**Effective electron mass and mean nearest-neighbour distance of crystals that contain silicon**

Calculations with PBEsol in the unnamed plane-wave code gave the effective electron mass and mean nearest-neighbour distance of the 8 crystals that contain silicon listed here. The mean atomic mass listed for each crystal followed from its formula and was not computed.

| crystal | mean atomic mass (u) | electron mass (mₑ) | mean nearest-neighbour distance (Å) |
|---|---|---|---|
| SiGe (R3m) | 50 | 0.270 | 2.3880 |
| Si4GeC (P-1) | 33 | 0.270 | 1.9929 |
| SiGeSn2O8 (P2) | 39 | 0.233 | 1.8520 |
| ZrSi2Ge3N8 (Pm) | 34 | 0.362 | 1.7943 |
| SnSiO4 (C2/m) | 35 | 0.559 | 1.6958 |
| ZnSiO3 (Pbcm) | 28 | 0.462 | 1.6886 |
| SiGeO4 (P6_3) | 27 | 0.551 | 1.6371 |
| SiO2 (Ima2) | 20 | 0.606 | 1.6145 |

No crystal in the table exceeded SiGe in mean nearest-neighbour distance, which came to 2.3880 Å, and none fell below SiO2, at 1.6145 Å. The crystals with the larger effective electron mass generally had the smaller mean nearest-neighbour distance. Not every crystal followed this tendency. SiGe, with an effective electron mass of 0.270 mₑ, had a larger effective electron mass than SiGeSn2O8 (0.233 mₑ), yet its mean nearest-neighbour distance of 2.3880 Å was larger than the 1.8520 Å of SiGeSn2O8.